Calculated net spin moments per atom for crystals that contain yttrium

The table below gives the net spin moments per atom of 11 crystals that contain yttrium, calculated with PBE in CP2K. The crystal structures were relaxed beforehand with a different method, PBEsol. Do not confuse the mean atomic mass with the calculated values. It is taken from the formula.

```
crystal,structure,net moment per atom (μB),mean atomic mass (u)
YVSi2S2,P4mm,0.1,43.4
SrYTiB2O7,R3,0.1,29.8
YTiAl2O6,R32,0.1,28.7
YTiO3,R-3c,0.2,37.0
BaYCrCuO5,P4mm,0.3,46.9
YTi2Si2,P-3m1,0.4,48.2
KYCrO3,Imm2,0.5,38.0
YCrO3,Pnma,0.6,37.8
YScFe4,F-43m,1.0,59.5
YNbFe4,F-43m,1.0,67.5
YFe2,cubic Laves,1.1,66.9
```

- It helps to group the crystals. Those that contain iron, 3 in all, have a mean net spin moment per atom of 1.0 μB, while the others come to 0.3 μB.
- On the whole, mean atomic mass and net spin moment per atom move in the same direction here. Crystals with a higher mean atomic mass mostly show a larger net spin moment per atom.
- The tendency does not hold everywhere. Take BaYCrCuO5 and YCrO3: BaYCrCuO5 has the higher mean atomic mass, 46.9 u against 37.8 u, but its net spin moment per atom of 0.3 μB is smaller than the 0.6 μB of YCrO3.
- The same thing happens for YVSi2S2 and YTiO3. Although YVSi2S2 has the higher mean atomic mass of the two (43.4 u compared with 37.0 u), its net spin moment per atom (0.1 μB) is smaller than that of YTiO3 (0.2 μB).